Calculated Young's modulus, elastic constant C33 and elastic constant C12 of crystals of space group R-3m

Below are 10 crystals of space group R-3m with their Young's modulus, elastic constant C33 and elastic constant C12, all calculated with PET-OMat-S using UPET.

```
crystal      Young's modulus (GPa)  C33 (GPa)  C12 (GPa)
Sb                            50.3       41.5      29.93
Li2Cr3SO8                    168.8      267.8      78.76
K4PbP2                        20.6       29.4       9.11
NiAg                         134.1      226.7      99.54
TaCrN2                       291.7      300.1     216.36
NiPdSi4                       89.1      178.3     113.59
La2Ag17                       54.1      119.7      63.63
Cs2ZrFe3F12                   40.7       55.9      24.66
LaScH4                        94.8      152.4      38.00
TaCu                          79.6      259.4     160.68
```

Crystals with a higher elastic constant C33 mostly have a higher elastic constant C12. Compare Li2Cr3SO8 and NiPdSi4: Li2Cr3SO8 has the higher elastic constant C33 (267.8 GPa, 178.3 GPa), but the lower elastic constant C12 (78.76 GPa, 113.59 GPa). The highest elastic constant C12 belongs to TaCrN2, at 216.36 GPa, and the lowest elastic constant C12 to K4PbP2, at 9.11 GPa.